Elastic constant C12, elastic constant C44, elastic constant C33 and Young's modulus of crystals that contain copper

The following table gives the elastic constant C12, elastic constant C44, elastic constant C33 and Young's modulus of 11 crystals that contain copper. The values are results of SevenNet-l3i5 calculations carried out in SevenNet.

| crystal | structure | C12 (GPa) | C44 (GPa) | C33 (GPa) | Young's modulus (GPa) |
|---|---|---|---|---|---|
| Ni2CuSn3 | R-3c | 104.95 | 47 | 134 | 56 |
| CrAl5CuW | P4/mmm | 166.53 | 58 | 250 | 104 |
| Al5Cu3Ru2 | P4/mmm | 136.55 | 49 | 178 | 115 |
| Cu6PdSn | P4/mmm | 108.12 | 50 | 149 | 97 |
| Al6CuW | P4/mmm | 120.28 | 22 | 138 | 75 |
| KCuF2 | P4/mmm | 44.53 | 13 | 78 | 43 |
| Al2CuHgO4 | P-6m2 | 108.98 | 15 | 300 | 129 |
| Cs2CuPBr6 | P4/mmm | 15.99 | 12 | 29 | 35 |
| CoCuSi2As2 | R3m | 125.85 | 14 | 146 | 67 |
| Ti2CuRu | P4/mmm | 142.26 | 61 | 189 | 132 |
| NiCuIrRu | P4mm | 181.66 | 120 | 241 | 220 |

The Young's modulus ranges from 35 GPa for Cs2CuPBr6 to 220 GPa for NiCuIrRu. Sorting the table by elastic constant C33 shows the Young's modulus increasing for the most part. An exception is CrAl5CuW: its elastic constant C33 is higher than that of Ti2CuRu (250 GPa against 189 GPa), yet its Young's modulus is lower (104 GPa against 132 GPa).